## Calculated gap between filled and empty levels, change in volume per atom and maximum atomic spin moment for point defects in crystals that contain sulfur

I calculated the gap between filled and empty levels, change in volume per atom and maximum atomic spin moment of 6 point defects in crystals that contain sulfur with HSE06 in the unnamed plane-wave code, and the table below lists the results.

```
crystal    crystal structure                      defect  gap between filled and empty levels (eV)  change in volume (%)  max. spin moment of an atom (μB)
Cu2ZnSnS4                I-4  Bi-doped, cell of 40 atoms                                     0.450                  1.09                              0.14
Ag2SO3                P2_1/c  Sb-doped, cell of 48 atoms                                     1.109                  1.86                              0.27
Mg2ZnSe2S             Cmc2_1  Sb-doped, cell of 48 atoms                                     1.172                  1.16                              0.30
ZnS              zinc blende                    12.5% Co                                     3.159                 -0.29                              2.60
Ga2TeS2               I4_1md  Sb-doped, cell of 40 atoms                                     1.716                 -0.03                              0.38
CuInS2                 I-42d  Ru-doped, cell of 40 atoms                                     0.952                  0.72                              2.07
```

On the whole, the maximum atomic spin moment is larger where the gap between filled and empty levels is larger. Compare Sb-doped Mg2ZnSe2S with Ru-doped CuInS2: the first has the larger gap between filled and empty levels (1.172 eV against 0.952 eV) and still the smaller maximum atomic spin moment (0.30 μB against 2.07 μB). Of all entries, ZnS with 12.5% Co comes out with the largest gap between filled and empty levels (3.159 eV), while Bi-doped Cu2ZnSnS4 has the smallest (0.450 eV).